The table lists the volume per atom, elastic constant C11 and elastic constant C12 of 10 crystals of two elements, calculated with GFN1-xTB in tblite. The mean atomic mass is fixed by the formula and does not depend on the calculations.

| crystal | structure | volume per atom (Å³) | C11 (GPa) | mean atomic mass (u) | C12 (GPa) |
|---|---|---|---|---|---|
| SiC7 | P3m1 | 6.80 | 842 | 14.0 | 143 |
| SiC4 | R-3m | 7.68 | 650 | 15.2 | 125 |
| BN | P6_3/mmc | 9.19 | 844 | 12.4 | 240 |
| Pt7Sb | Fm-3m | 15.85 | 202 | 185.9 | 238 |
| AlP | R-3m | 22.79 | 83 | 29.0 | 34 |
| Si5Ge7 | P3 | 23.31 | 131 | 54.1 | 53 |
| Si2Sn | I4_1/amd | 25.01 | 124 | 58.3 | 42 |
| Ge2Sn | P3m1 | 26.90 | 98 | 88.0 | 49 |
| Ge3Sn5 | P-43m | 29.59 | 83 | 101.4 | 54 |
| CuI | wurtzite | 29.72 | 78 | 95.2 | 43 |

CuI has the largest volume per atom (29.72 Å³), while SiC7 has the smallest volume per atom (6.80 Å³). As a tendency, a larger volume per atom goes with a lower elastic constant C11. For Si2Sn and AlP the order is different: Si2Sn has the larger volume per atom (25.01 Å³ versus 22.79 Å³), while its elastic constant C11 (124 GPa) is higher than that of AlP (83 GPa). Of the entries, 3 contain tin. Their mean volume per atom is 27.17 Å³, compared with 16.48 Å³ for the others.